# Computed Poisson's ratio, formation energy and transverse speed of sound of crystals of three elements

Calculated Poisson's ratio, formation energy and transverse speed of sound for 11 crystals of three elements are given in the table. The calculations used MACE-MPA-0 as implemented in MACE.

```
crystal,Poisson's ratio,formation energy (eV/atom),transverse speed of sound (km/s)
Fe2NiCu (P3m1),0.35,0.0888,2.4
FeCo2Pd (P2_1/m),0.37,0.0581,2.2
InBP2 (P-4m2),0.37,0.0400,2.3
InNiAg (P3m1),0.39,0.0100,1.6
FeMoB2 (Pmc2_1),0.28,-0.3790,4.1
TiNiSi (half-Heusler),0.29,-0.7092,3.7
Pb2SO (R-3m),0.44,-0.7362,1.0
ScIn3O6 (Pc),0.31,-2.1698,3.3
CsBaBr3 (Pnma),0.31,-2.2103,1.2
MgGa2O4 (R3m),0.30,-2.2724,3.8
TiNbO4 (R-3m),0.38,-2.6923,3.3
```

The transverse speed of sound and the Poisson's ratio broadly move in opposite directions. Crystals with a higher transverse speed of sound mostly have a lower Poisson's ratio. Compare TiNbO4 with CsBaBr3. The transverse speed of sound is 3.3 km/s for TiNbO4 and 1.2 km/s for CsBaBr3, so it is higher for TiNbO4, yet the Poisson's ratio of TiNbO4, 0.38, is higher than the 0.31 of CsBaBr3. The highest transverse speed of sound in the table belongs to FeMoB2 (4.1 km/s), and the lowest to Pb2SO (1.0 km/s).